Calculated formation energies of crystals of space group P6_3/mcm

The values in the table below are the formation energies of 11 crystals of space group P6_3/mcm, calculated with r2SCAN using GPAW. The mean atomic mass follows from the formula of each crystal and is not one of the calculated results.

\begin{tabular}{lrr}
\hline
crystal & formation energy (eV/atom) & mean atomic mass (u) \\
\hline
Rb2CO3 & -1.8282 & 38.49 \\
Nb5N6 & -1.3034 & 49.87 \\
Y5Ge3 & -0.9497 & 82.80 \\
Ti3V2Si3 & -0.7949 & 41.22 \\
Ti3V2Ge3 & -0.6750 & 57.92 \\
Zr5AlSn3 & -0.6695 & 93.25 \\
Zr5AuSn3 & -0.6622 & 112.14 \\
Zr5CuSn3 & -0.6058 & 97.31 \\
Ti3W2Si3 & -0.5967 & 74.44 \\
Zr5AgSn3 & -0.5612 & 102.24 \\
Nb5As6 & -0.4935 & 83.10 \\
\hline
\end{tabular}

The formation energy follows the mean atomic mass fairly well, in the sense that crystals whose mean atomic mass is higher mostly have a higher formation energy too. Zr5AuSn3 and Nb5As6 go against the trend. With a mean atomic mass of 112.14 u, Zr5AuSn3 lies above Nb5As6 at 83.10 u, while its formation energy is lower, at -0.6622 eV/atom against -0.4935 eV/atom. The formation energy ranges from -1.8282 eV/atom for Rb2CO3 up to -0.4935 eV/atom for Nb5As6.